For 10 crystals of space group Pm-3 that contain nickel, the formation energy, elastic constant C44 and lattice parameter a were calculated with PET-OMat-S using UPET, and the results are collected in the table below.

<table>
<tr><th>crystal</th><th>formation energy (eV/atom)</th><th>C44 (GPa)</th><th>a (Å)</th></tr>
<tr><td>ZnNiW6</td><td>0.21</td><td>58</td><td>4.97</td></tr>
<tr><td>Mn6FeNi</td><td>0.01</td><td>73</td><td>4.43</td></tr>
<tr><td>CoNiMo6</td><td>0.04</td><td>72</td><td>4.88</td></tr>
<tr><td>Zr6ZnNi</td><td>−0.09</td><td>14</td><td>5.45</td></tr>
<tr><td>Ta6ZnNi</td><td>−0.02</td><td>57</td><td>5.13</td></tr>
<tr><td>Ta6AlNi</td><td>−0.12</td><td>58</td><td>5.14</td></tr>
<tr><td>Ti6AlNi</td><td>−0.21</td><td>35</td><td>5.02</td></tr>
<tr><td>Ti6ZnNi</td><td>−0.14</td><td>38</td><td>5.00</td></tr>
<tr><td>Nb6ZnNi</td><td>−0.03</td><td>45</td><td>5.14</td></tr>
<tr><td>NiRuMo6</td><td>0.04</td><td>82</td><td>4.93</td></tr>
</table>

- On balance, a larger lattice parameter a goes with a lower elastic constant C44 in this set.
- One departure from the trend involves Ta6AlNi and Ti6ZnNi. The lattice parameter a is 5.14 Å for Ta6AlNi and 5.00 Å for Ti6ZnNi, whereas the elastic constant C44 is 58 GPa and 38 GPa respectively, so the elastic constant C44 of Ta6AlNi is higher despite its larger lattice parameter a.
- A mean elastic constant C44 of 42 GPa is found for the 5 crystals that contain zinc, and one of 64 GPa for those that do not.
- At 82 GPa, the elastic constant C44 of NiRuMo6 exceeds that of every other entry, and at 14 GPa, the elastic constant C44 of Zr6ZnNi is below all the rest.